A table of substitution energy and distance to the site's neighbours for point defects in crystals that contain sulfur

The table below lists the substitution energy and distance to the site's neighbours of 13 point defects in crystals that contain sulfur, all calculated with PBEsol in the unnamed plane-wave code.

| crystal | crystal structure | defect | substitution energy (eV) | mean distance to neighbours (Å) |
|---|---|---|---|---|
| InBi2SbTe4S2 | – | Mg-doped, sheet, cell of 20 atoms | -0.537 | 2.8784 |
| Zn5CdTe5S | P3m1 | In-doped, cell of 48 atoms | 0.797 | 2.8411 |
| Cd4Hg2SeS5 | Cm | Cl-doped, cell of 36 atoms | 0.158 | 2.8270 |
| ThSiS | I4/mmm | O-doped, cell of 30 atoms | -0.952 | 2.7518 |
| Mo4Te4SeS3 | – | Ta-doped, sheet, cell of 48 atoms | -0.279 | 2.6153 |
| Zn3Cd2Te2S3 | R3m | Sb-doped, cell of 40 atoms | 1.310 | 2.6088 |
| Cu2GeS3 | Imm2 | O-doped, cell of 30 atoms | -0.796 | 2.4896 |
| Ag2GeS3 | Cmc2_1 | In-doped, cell of 36 atoms | 0.043 | 2.4676 |
| TiS | WC type | Mn-doped, cell of 36 atoms | 2.540 | 2.4624 |
| CuSbS2 | Pnma | Pt-doped, cell of 32 atoms | 0.978 | 2.4440 |
| LiHS | Ama2 | Zn-doped, cell of 48 atoms | 3.096 | 2.3437 |
| Cu2ZnSnS4 | Pmn2_1 | Ga-doped, cell of 32 atoms | 0.665 | 2.2988 |
| Ga2S3 | Cc | Al-doped, cell of 40 atoms | -0.900 | 2.2732 |

Comparing substitution energy and distance to the site's neighbours in this table, no clear relation between the two appears. Splitting the table into two groups helps. Those that contain cadmium, 3 crystals in all, average 2.7590 Å in distance to the site's neighbours, compared with 2.5025 Å for the rest. The largest distance to the site's neighbours belongs to Mg-doped InBi2SbTe4S2, at 2.8784 Å. At the other end sits Al-doped Ga2S3, whose distance to the site's neighbours of 2.2732 Å is the smallest in the table. The defects are neutral, and their energies are for atoms exchanged with the pure elements.